# Films with (100) faces: mean nearest-neighbour distance, surface energy and work function

Below are mean nearest-neighbour distance, surface energy and work function of 14 films with (100) faces, calculated with PBEsol using VASP 6.6.1.

```
crystal         crystal structure    film  mean nearest-neighbour distance (Å)  surface energy (J/m²)  work function (eV)
NaAlSi(100)                P4/nmm  16.4 Å                               2.7098                    0.7               3.405
CaGa(100)                    Cmcm   5.9 Å                               2.8271                    0.8               3.027
Mn2CoNiP2(100)             Pmn2_1   6.8 Å                               2.2241                    2.3               4.655
LaNi2Ge2(100)              I4/mmm   6.2 Å                               2.4572                    1.5               3.836
MgAg3(100)                 I4/mmm   4.1 Å                               2.8178                    1.1               4.192
Al4Ni3Pt(100)                Cmmm   5.8 Å                               2.4165                    2.3               4.155
Ni6Pt(100)                   C2/m  15.0 Å                               2.4337                    2.7               4.797
Ti8CN3(100)                  Cmmm   3.5 Å                               2.0090                    2.6               3.670
Pd2TeSe3(100)                P2_1  18.9 Å                               2.5357                    0.4               4.722
Ta3NbN4(100)                 Imm2   7.3 Å                               2.1314                    3.4               4.415
IrTe2(100)                   C2/m  10.0 Å                               2.5783                    0.7               4.761
Ti2Mo2CN(100)                Imm2   4.2 Å                               2.0270                    2.1               3.625
Cu2As(100)                 P4/nmm   7.5 Å                               2.4230                    1.0               4.901
Pd2SiGe(100)                 P2_1  14.8 Å                               2.4682                    0.8               4.636
```

The mean nearest-neighbour distance ranges from 2.0090 Å for Ti8CN3(100) to 2.8271 Å for CaGa(100). Crystals with a larger mean nearest-neighbour distance mostly have a lower surface energy.

Ni6Pt(100) breaks the pattern relative to Ti2Mo2CN(100), with a larger mean nearest-neighbour distance (2.4337 Å vs 2.0270 Å) but a higher surface energy (2.7 J/m² vs 2.1 J/m²). Similar mean nearest-neighbour distance does not mean similar surface energy: Ni6Pt(100) and Cu2As(100) have 2.4337 Å and 2.4230 Å, but 2.7 J/m² and 1.0 J/m².